The table below lists the change in volume per atom and distance to the site's neighbours of 16 point defects in crystals that contain antimony. All values were calculated with PBE+D3(BJ) in VASP 6.6.1.

| crystal | crystal structure | defect | change in volume (%) | mean distance to neighbours (Å) |
|---|---|---|---|---|
| BiSbTe2Se | Pm | 12.5% P | -3.740 | 2.6940 |
| SbTe | P-3m1 | 16.7% As | -3.163 | 2.9385 |
| Sb2Te2S | R3m | 12.5% As | -3.052 | 2.7468 |
| BiSb3Te3Se3 | R3m | Zn-doped, cell of 30 atoms | -1.823 | 2.8624 |
| Bi2Sb4Te9 | P-3m1 | 3.7% As | -0.995 | 2.9695 |
| AlIn2SbAs2 | P3m1 | 12.5% Cd | -0.896 | 2.6462 |
| VSbS4 | P-6m2 | Mo-doped, cell of 24 atoms | -0.857 | 2.4300 |
| Bi3Sb3Te8Se | Cm | Sn-doped, cell of 30 atoms | -0.836 | 3.1229 |
| BiSbTe2 | P3m1 | As-doped, cell of 36 atoms | -0.817 | 2.8161 |
| BiSb3Te4S2 | Cm | In-doped, cell of 30 atoms | -0.447 | 2.6249 |
| InSb3Te4Se2 | P1 | S-doped, cell of 30 atoms | -0.433 | 2.6654 |
| Sb2Se3 | Pnma | Cl-doped, cell of 40 atoms | 0.296 | 2.9078 |
| SbBr3 | C2/m | I-doped, cell of 32 atoms | 1.036 | 3.0004 |
| InSbTe2Se | R3m | 25% Bi | 1.169 | 2.9779 |
| SbSeI | Pnma | 25% Pb | 1.831 | 3.1171 |
| NbSbS4 | P3m1 | Zr-doped, cell of 24 atoms | 1.909 | 2.5647 |

- Zr-doped NbSbS4 has the largest change in volume per atom in the table (1.909 %), while the smallest change in volume per atom belongs to BiSbTe2Se with 12.5% P (-3.740 %).
- In this table, there is no clear relation between the distance to the site's neighbours and the change in volume per atom.
- Although the distance to the site's neighbours of Sn-doped Bi3Sb3Te8Se (3.1229 Å) is almost equal to that of SbSeI with 25% Pb (3.1171 Å), the change in volume per atom differs clearly: -0.836 % against 1.831 %.